# Table of effective hole mass and band gap for crystals that contain scandium

Below are effective hole mass and band gap of 14 crystals that contain scandium. We calculated them with CP2K 2026.2 at the PBE level. We did not relax the structures again here. They had already been relaxed with PBEsol. The column for mean atomic mass comes from the formula alone.

| crystal | mean atomic mass (u) | hole mass (mₑ) | band gap (eV) |
|---|---|---|---|
| ScAlO3 (R32) | 23.99 | 1.268 | 4.4 |
| MgSc2O4 (I4/mmm) | 25.46 | 1.062 | 2.5 |
| ScAl4InN6 (Cm) | 29.31 | 1.305 | 2.6 |
| Sc5Al2InN8 (I-4m2) | 31.60 | 2.288 | 2.4 |
| YSc3O6 (R3) | 31.98 | 1.118 | 4.3 |
| Sc2AlInO6 (R3) | 32.77 | 1.740 | 3.6 |
| LaScAl2O6 (I-42m) | 33.38 | 1.022 | 3.1 |
| YScNb2O8 (P2) | 37.31 | 2.430 | 3.4 |
| YScGaN3 (Imm2) | 40.93 | 0.571 | 0.9 |
| Sc2GeS4 (I-4m2) | 41.54 | 0.199 | 0.3 |
| YSc2InN4 (Cm) | 43.71 | 0.421 | 0.8 |
| Sc3BiO6 (R32) | 43.98 | 5.740 | 3.2 |
| BaSr2Sc2S6 (I4mm) | 54.08 | 0.590 | 1.1 |
| ScAlBi2O6 (I4/m) | 58.59 | 1.008 | 1.1 |

A larger effective hole mass mostly goes with a larger band gap here. Compare Sc5Al2InN8 (effective hole mass 2.288 mₑ, band gap 2.4 eV) with YSc3O6 (effective hole mass 1.118 mₑ, band gap 4.3 eV). Here the crystal with the larger effective hole mass has the smaller band gap.

Some of these crystals exist only on paper. Calculations of this kind do not tell us which ones can be made.